Computed maximum atomic spin moments for crystals of three elements

The entries in the table are the maximum atomic spin moments of 8 crystals of three elements, computed with r2SCAN in VASP 6.6.1. The crystal structures used here had been relaxed beforehand with PBEsol. The column with the mean atomic mass is taken from the formula of each crystal rather than computed.

| crystal | max. spin moment of an atom (μB) | mean atomic mass (u) |
|---|---|---|
| Na2NiO2 (P-3m1) | 1.236 | 27.33 |
| K2NiO2 (I4/mmm) | 1.291 | 33.78 |
| CoNiH2 (P4/mmm) | 1.451 | 29.91 |
| ZrMnSi2 (Pmn2_1) | 2.546 | 50.58 |
| CrMo2N (P6_3/mmc) | 2.765 | 64.48 |
| Fe2CoPt (Pmm2) | 3.028 | 91.43 |
| MnFePt6 (P4/mmm) | 4.040 | 160.16 |
| MnCdTe2 (Cm) | 4.314 | 105.64 |

The maximum atomic spin moment and the mean atomic mass go roughly hand in hand: a larger maximum atomic spin moment usually comes with a higher mean atomic mass. CoNiH2 and K2NiO2 go against this trend. CoNiH2 has the larger maximum atomic spin moment of the two (1.451 μB against 1.291 μB), yet its mean atomic mass, 29.91 u, is lower than that of K2NiO2, 33.78 u.